### Crystals that contain platinum: minimum direct gaps

We calculated the minimum direct gaps of 7 crystals that contain platinum with PBE, using Elk 10.4.9. The results are summarized in the table. Before these calculations, all structures were relaxed with PBEsol. The mean atomic mass in the table follows from the chemical formula alone.

| crystal | structure | mean atomic mass (u) | minimum direct gap (eV) |
|---|---|---|---|
| Hf2NiPtSn2 | R3m | 141.36 | 1.1 |
| ScPtSb | half-Heusler | 120.60 | 0.9 |
| PtS | P4_2/mmc | 113.57 | 0.5 |
| ZrPtSi | half-Heusler | 104.80 | 1.9 |
| TiPtSi | half-Heusler | 90.34 | 1.8 |
| Cs2PtH6 | Fm-3m | 51.88 | 3.9 |
| Rb2PtH6 | Fm-3m | 41.34 | 4.1 |

Crystals with a higher mean atomic mass tend to have a smaller minimum direct gap. The trend does not hold for Hf2NiPtSn2 and PtS. Although Hf2NiPtSn2 has a higher mean atomic mass (141.36 u versus 113.57 u), its minimum direct gap is larger, at 1.1 eV compared with 0.5 eV. At 4.1 eV, the minimum direct gap of Rb2PtH6 is the largest in the set. At the other end is PtS, with 0.5 eV.